Crystals that contain zirconium: calculated density and mean nearest-neighbour distance

Table 1 gives calculated values of density and mean nearest-neighbour distance for 14 crystals that contain zirconium. The calculations used PET-OMat-S and were run in UPET. The mean atomic mass is not a calculated result. It follows directly from the chemical formula.

```
crystal,structure,density (g/cm³),mean atomic mass (u),mean nearest-neighbour distance (Å)
Zr2SiGeO8,P-4m2,2.3,34.26,1.736
Li2ZrF6,P-31m,3.5,24.34,2.041
ZrSnPb2O6,Amm2,8.1,72.03,2.122
Zr2HfTi3N6,C2/m,7.4,49.05,2.194
Sr2ZrSnO6,P4/m,5.7,48.12,2.199
Zr3C2,P6_3/mmc,6.2,59.54,2.277
ZrN,WC type,7.0,52.62,2.326
Zr2HfCo6Si6,C2/m,7.2,58.87,2.367
ZrNiP2,P4/nmm,6.1,52.97,2.461
ZrTiSi4,Amm2,4.5,41.91,2.547
ZrSiGe4Sn2,Pm,4.8,80.91,2.572
Zr2NiPtGe2,P-4m2,8.7,96.91,2.589
ZrSi,Cmcm,5.6,59.65,2.601
ZrTa2NbSi4,Pmmm,8.3,82.30,2.623
```

The density ranges from 2.3 g/cm³ for Zr2SiGeO8 to 8.7 g/cm³ for Zr2NiPtGe2. Crystals with a higher density tend to have a higher mean atomic mass. One exception concerns Zr2HfTi3N6 and ZrSiGe4Sn2. Of the two, Zr2HfTi3N6 has the higher density, at 7.4 g/cm³ compared with 4.8 g/cm³. Its mean atomic mass of 49.05 u is nevertheless lower than the 80.91 u found for ZrSiGe4Sn2. A heavier mean atomic mass raises density, and a larger volume per atom lowers it. For ZrSiGe4Sn2 the second effect dominates, with 28.1 Å³ against 10.9 Å³ for Zr2HfTi3N6. It is therefore less dense than Zr2HfTi3N6. A further exception is ZrN, which has a higher density than ZrSi (7.0 g/cm³ against 5.6 g/cm³). Its mean atomic mass, however, is lower, at 52.62 u against 59.65 u. The atoms of ZrSi are heavier, yet it is the less dense of the two. They take up more room, with a volume per atom of 17.7 Å³ against 12.4 Å³ for ZrN. This accounts for the difference, since density is mean atomic mass over volume per atom.